Maximum atomic spin moment and density of states near the Fermi level of crystals that contain hafnium

We calculated the maximum atomic spin moment and density of states near the Fermi level of 6 crystals that contain hafnium at the r2SCAN level with VASP. The values are listed in the table below. The atomic positions and cell parameters used were those obtained from a previous PBE relaxation. Unlike the other columns, the mean atomic mass is obtained from the formula alone and not from the calculations.

```
crystal,max. spin moment of an atom (μB),DOS within 0.2 eV of the Fermi level (states/eV per atom),mean atomic mass (u)
Hf4Cr2BN (P-3m1),3.04,0.772,105.3
ZrHf2CrN4 (Pmm2),2.98,0.353,69.5
HfCrN2 (P4/mmm),3.07,0.314,64.6
ZrHfNb2VN5 (Imm2),0.00,0.520,57.7
HfCr2AlN4 (P2/m),2.61,0.178,45.7
HfV2O6 (P-3m1),1.20,0.521,41.8
```

- Across the table, the maximum atomic spin moment is largest for HfCrN2 (3.07 μB) and smallest for ZrHfNb2VN5 (0.00 μB).
- The mean atomic mass and the maximum atomic spin moment are positively correlated in this set, in that a higher mean atomic mass usually goes together with a larger maximum atomic spin moment.
- A comparison of Hf4Cr2BN and HfCrN2 runs against this tendency. Hf4Cr2BN has the higher mean atomic mass of the two (105.3 u against 64.6 u), while its maximum atomic spin moment (3.04 μB) is smaller than that of HfCrN2 (3.07 μB).